Computed mean nearest-neighbour distance, minimum optical phonon frequency and static permittivity of crystals that contain lutetium

We calculated mean nearest-neighbour distance, minimum optical phonon frequency and static permittivity for 9 crystals that contain lutetium. The runs used PBEsol in VASP. Results are in the table.

```
crystal,structure,mean nearest-neighbour distance (Å),min. optical phonon at Γ (cm⁻¹),static relative permittivity
LuScSi2O7,C2,1.726,123.23,9.63
LuPO4,I4_1/amd,1.665,112.31,9.02
LuScIn2N4,P2/m,2.291,99.37,44.12
LuGaO3,Cm,1.881,86.37,7.67
Lu2InN3,P-3m1,2.338,84.42,42.70
LuAgO2,R-3m,2.086,77.86,11.02
LuYO3,P-3m1,2.225,68.39,19.18
CsLuS2,R-3m,2.873,57.08,12.98
BaLuIO2,Cmcm,2.511,31.10,13.25
```

Sorting by minimum optical phonon frequency roughly reverses the order by mean nearest-neighbour distance. A higher minimum optical phonon frequency mostly means a smaller mean nearest-neighbour distance. An exception: LuScIn2N4 has a higher minimum optical phonon frequency than LuAgO2 (99.37 cm⁻¹, 77.86 cm⁻¹), but a larger mean nearest-neighbour distance (2.291 Å, 2.086 Å). The same kind of exception occurs for Lu2InN3 and LuYO3. Lu2InN3 has the higher minimum optical phonon frequency, 84.42 cm⁻¹ compared with 68.39 cm⁻¹. Its mean nearest-neighbour distance, however, is larger, 2.338 Å compared with 2.225 Å. The minimum optical phonon frequency ranges from 31.10 cm⁻¹ for BaLuIO2 to 123.23 cm⁻¹ for LuScSi2O7.